A table of ionisation energy and mean nearest-neighbour distance for films that contain cadmium

We calculated the ionisation energy and mean nearest-neighbour distance for 7 films that contain cadmium and collected the results in the table below. The method was PBE+D3, and the program was SIESTA.

| crystal | crystal structure | film | ionisation energy (eV) | mean nearest-neighbour distance (Å) |
|---|---|---|---|---|
| CdSO4(100) | Pmn2_1 | 6.6 Å | 7.4 | 1.6345 |
| CdS(110) | zinc blende | 12.4 Å | 5.9 | 2.5133 |
| CdHgSeS(11-20) | R3m | 6.4 Å | 5.6 | 2.5645 |
| CdO(110) | zinc blende | 10.9 Å | 5.6 | 2.1799 |
| ZnCdTeSe(11-20) | R3m | 8.6 Å | 5.5 | 2.5600 |
| Cd2PI(11-20) | R3m | 4.3 Å | 5.5 | 2.5843 |
| CdHgTeS(11-20) | R3m | 6.6 Å | 5.4 | 2.6121 |

When we sorted the crystals by ionisation energy, the mean nearest-neighbour distance mostly went the other way: where the ionisation energy was higher, the mean nearest-neighbour distance was usually smaller. The trend did not hold for every pair. CdS(110) had the higher ionisation energy (5.9 eV against 5.6 eV), yet its mean nearest-neighbour distance (2.5133 Å) was larger than that of CdO(110) (2.1799 Å). The ionisation energy was highest for CdSO4(100) at 7.4 eV and lowest for CdHgTeS(11-20) at 5.4 eV.